I ran rigid-ion Morse calculations in LAMMPS for 6 films that contain copper, and the table collects their surface energy and mean nearest-neighbour distance.

| crystal | crystal structure | film | surface energy (J/m²) | mean nearest-neighbour distance (Å) |
|---|---|---|---|---|
| CuScO2(11-20) | R-3m | 8.0 Å | 1.2 | 1.90 |
| Cu2O(111) | Pn-3m | 9.8 Å | 0.7 | 1.85 |
| ScAlCu2O4(11-20) | P-3m1 | 4.5 Å | 1.2 | 1.85 |
| AlCuO2(11-20) | P6_3/mmc | 7.2 Å | 1.5 | 1.81 |
| LiCuO(110) | I4/mmm | 12.0 Å | 0.3 | 1.90 |
| SrFeCuO3(010) | Amm2 | 5.9 Å | 1.5 | 1.95 |

Knowing the mean nearest-neighbour distance of a crystal here tells you little about its surface energy.